This entry lists 15 point defects in crystals that contain nickel together with their change in volume per atom and distance to the site's neighbours, which I obtained from EAM calculations in LAMMPS 22 Jul 2025.

| crystal | crystal structure | defect | change in volume (%) | mean distance to neighbours (Å) |
|---|---|---|---|---|
| Fe2Ni5 | Immm | 4% Co | 0.058 | 2.50 |
| Ni | hcp | 4.17% Pt | 0.273 | 2.52 |
| FeCoNi | I4mm | Pt-doped, cell of 27 atoms | 0.346 | 2.53 |
| FeNi | P4/mmm | 12.5% Pt, +0.75% biaxial strain in the (001) plane | 0.270 | 2.54 |
| Ni3Pt | Cmmm | 8.33% Cu | 0.272 | 2.54 |
| Ni6Pt | R-3m | 4.17% Pd | 1.318 | 2.55 |
| Fe3Ni4 | R3m | 8.33% Mo | 1.108 | 2.55 |
| NiCu | WC type | Pt-doped, cell of 36 atoms | -0.350 | 2.55 |
| Ni7Pt | Fm-3m | Al-doped, cell of 32 atoms | 1.253 | 2.55 |
| FeNi3 | I4/mmm | Au-doped, cell of 32 atoms | 1.547 | 2.56 |
| Fe2Co3Ni3 | Fmmm | 8.33% Al | 1.274 | 2.56 |
| CoNiPt | P3m1 | 11.1% Pd | 1.603 | 2.62 |
| CoNiPt2 | Pmmm | 12.5% Al | 1.208 | 2.68 |
| ZrNi5 | F-43m | Ti-doped, cell of 24 atoms | -0.101 | 2.77 |
| ZrNi2 | cubic Laves | 12.5% Ti | -0.749 | 2.85 |

In this set the change in volume per atom is smallest for ZrNi2 with 12.5% Ti (-0.749 %) and largest for CoNiPt with 11.1% Pd (1.603 %). As far as I can tell, the change in volume per atom and the distance to the site's neighbours vary independently in this table.